Table of gap between filled and empty levels, maximum shift of a host atom, defect formation energy and outward shift of the neighbours for point defects in crystals that contain oxygen

10 point defects in crystals that contain oxygen. Columns: gap between filled and empty levels, maximum shift of a host atom, defect formation energy and outward shift of the neighbours. Values calculated with PBE, run in VASP 6.6.1.

| crystal | crystal structure | defect | gap between filled and empty levels (eV) | max. shift of a host atom (Å) | defect formation energy (eV) | mean outward shift of neighbours (Å) |
|---|---|---|---|---|---|---|
| SiGeSn2O8 | C2/m | Si-on-Sn antisite, cell of 36 atoms | 0.965 | 0.24 | -2.4 | -0.20 |
| La2SnPbO6 | R-3 | O vacancy, cell of 29 atoms | 1.684 | 0.40 | 4.1 | -0.28 |
| SiGeO4 | Cmmm | O vacancy (next to 2 Ge and 1 Si), cell of 23 atoms | 1.984 | 0.17 | 4.4 | -0.07 |
| Li3PO4 | Pmn2_1 | O vacancy (site 1 of 3), cell of 31 atoms | 4.569 | 0.17 | 5.1 | -0.15 |
| Zr2SiGeO8 | I-4 | O vacancy (next to 1 Si), cell of 23 atoms | 1.962 | 0.20 | 5.6 | -0.20 |
| La2ScAlO6 | R-3 | O vacancy, cell of 29 atoms | 0.995 | 0.21 | 6.2 | -0.02 |
| LuYO3 | R32 | O vacancy (site 2 of 2), cell of 29 atoms | 1.367 | 0.07 | 6.6 | 0.05 |
| ZrGeSn2O8 | I-4 | Sn vacancy (4-fold site), cell of 23 atoms | 0.318 | 0.20 | 10.0 | 0.10 |
| Ba2ZrSnO6 | P4/mmm | Zr vacancy, cell of 39 atoms | 0.000 | 0.17 | 15.7 | 0.13 |
| Zr3HfO8 | P-42m | Zr vacancy (site 2 of 2), cell of 23 atoms | 0.135 | 0.20 | 15.9 | 0.11 |

Where the outward shift of the neighbours is larger, the gap between filled and empty levels is mostly smaller. The O vacancy in Li3PO4 vs the O vacancy in La2SnPbO6: the outward shift of the neighbours of the O vacancy in Li3PO4 is larger (-0.15 Å vs -0.28 Å), its gap between filled and empty levels larger (4.569 eV vs 1.684 eV). Contrary to the trend.